**Calculated volume per atom, elastic constant C33 and elastic constant C44 for crystals of two elements**

I ran SevenNet-l3i5 calculations in SevenNet on 8 crystals of two elements, and the table below collects their volume per atom, elastic constant C33 and elastic constant C44.

| crystal | volume per atom (Å³) | C33 (GPa) | C44 (GPa) |
|---|---|---|---|
| Cr3B2 (P4/mbm) | 9.0 | 375.0 | 187.52 |
| MnFe2 (CdI2 type) | 11.2 | 413.9 | 52.79 |
| Co5Pd (P4/mmm) | 11.9 | 223.8 | 112.64 |
| Al3Co (P4_2/mnm) | 15.3 | 122.8 | 44.80 |
| MoO3 (P6/mmm) | 15.5 | 462.2 | 44.79 |
| Y2O3 (P-4m2) | 16.1 | 203.0 | 18.33 |
| Ge3As4 (P31c) | 25.3 | 57.7 | 9.08 |
| Sn9C (I-4) | 31.2 | 55.1 | 10.93 |

I see a tendency for a larger volume per atom to go with a lower elastic constant C44. It is not without exceptions. Compare Co5Pd with MnFe2: Co5Pd has the larger volume per atom (11.9 Å³ versus 11.2 Å³), but an elastic constant C44 (112.64 GPa) that is higher than that of MnFe2 (52.79 GPa). The largest volume per atom in the table belongs to Sn9C, at 31.2 Å³, and the smallest to Cr3B2, at 9.0 Å³.